The following table contains the distance to the site's neighbours, substitution energy and change in volume per atom of 8 germanium-doped crystals. None of the values are measured. They were obtained from calculations with r2SCAN in the unnamed plane-wave code.

| crystal | crystal structure | defect | mean distance to neighbours (Å) | substitution energy (eV) | change in volume (%) |
|---|---|---|---|---|---|
| Ga2AgAsSe2 | I-4m2 | Ge-doped, cell of 30 atoms | 2.5223 | 1.7 | 0.95 |
| Sr2ZnSb2 | Ibam | Ge-doped, cell of 30 atoms | 2.5354 | 1.6 | -1.12 |
| LuAsO4 | I4_1/amd | Ge-doped, cell of 48 atoms | 1.7468 | 1.5 | 0.41 |
| TaBiO4 | P-1 | Ge-doped, cell of 24 atoms | 2.4246 | 1.5 | -0.57 |
| AlGa7As8 | Pm | Ge-doped, cell of 32 atoms | 2.4209 | 1.5 | 0.11 |
| TiFe4Si3 | P4/mmm | Ge-doped, cell of 32 atoms | 2.4025 | 1.3 | 0.79 |
| TiTaSi4 | Amm2 | Ge-doped, cell of 30 atoms | 2.6519 | 0.5 | 0.65 |
| Ga3In5Ir4 | P-43m | Ge-doped, cell of 24 atoms | 2.6032 | 0.3 | -0.03 |

Sorting the crystals by change in volume per atom reveals no consistent pattern in their distance to the site's neighbours.

Each defect is taken to be neutral, and its energy is computed for atoms exchanged with the pure elements.